Results for crystals that contain cobalt: calculated elastic constant C13, maximum zone-centre phonon frequency without LO shift, formation energy and elastic constant C11

The table below lists the elastic constant C13, maximum zone-centre phonon frequency without LO shift, formation energy and elastic constant C11 of 18 crystals that contain cobalt, calculated with PET-OMat-S in UPET.

| crystal | C13 (GPa) | max. phonon at Γ, no LO shift (cm⁻¹) | formation energy (eV/atom) | C11 (GPa) |
|---|---|---|---|---|
| YCoIrSi2 (I-4m2) | 99.00 | 446.6 | −0.961 | 272.62 |
| Li2CrCoP2 (P-4m2) | 40.50 | 388.7 | −0.616 | 116.91 |
| TaCoNiSi2 (I-4m2) | 149.36 | 541.0 | −0.489 | 273.66 |
| LiScCoH5 (P4/nmm) | 22.42 | 1776.6 | −0.408 | 112.10 |
| Co2RuSi6 (P-3m1) | 131.99 | 355.5 | −0.383 | 212.16 |
| ZrCo6NiGe5 (P-6m2) | 98.08 | 351.2 | −0.237 | 274.84 |
| Fe2CoNi2Pt5 (P4mm) | 108.87 | 245.9 | −0.162 | 308.97 |
| Ta3Co7W3 (R3m) | 144.26 | 352.2 | −0.146 | 393.21 |
| CoNiSiSn (P4mm) | 112.04 | 324.8 | −0.109 | 162.14 |
| Co4Pt5 (I4/mmm) | 148.00 | 201.9 | −0.081 | 308.60 |
| AlCo4Ni2Pt (R-3m) | 94.37 | 388.7 | −0.046 | 309.72 |
| Co3Pt2Re3 (P-6m2) | 153.05 | 216.9 | −0.021 | 426.08 |
| Co7Ir3 (P3m1) | 104.47 | 279.1 | 0.043 | 376.47 |
| CoCu4 (R-3m) | 89.61 | 257.3 | 0.060 | 254.87 |
| CoNi2Cu4Pt (P4mm) | 170.49 | 262.3 | 0.075 | 179.61 |
| In2CoNi2 (P3m1) | 69.51 | 251.6 | 0.088 | 137.52 |
| Co2RhRu (P4/mmm) | 139.63 | 211.9 | 0.143 | 268.16 |
| CoNiRu2 (R-3m) | 108.46 | 243.9 | 0.180 | 419.83 |

For most pairs of crystals in the table, the one with the higher maximum zone-centre phonon frequency without LO shift has the lower formation energy. An exception is CoNi2Cu4Pt. Its maximum zone-centre phonon frequency without LO shift (262.3 cm⁻¹) is higher than that of Co4Pt5 (201.9 cm⁻¹), yet its formation energy, 0.075 eV/atom, is higher than the −0.081 eV/atom of Co4Pt5. The maximum zone-centre phonon frequency without LO shift ranges from 201.9 cm⁻¹ for Co4Pt5 to 1776.6 cm⁻¹ for LiScCoH5.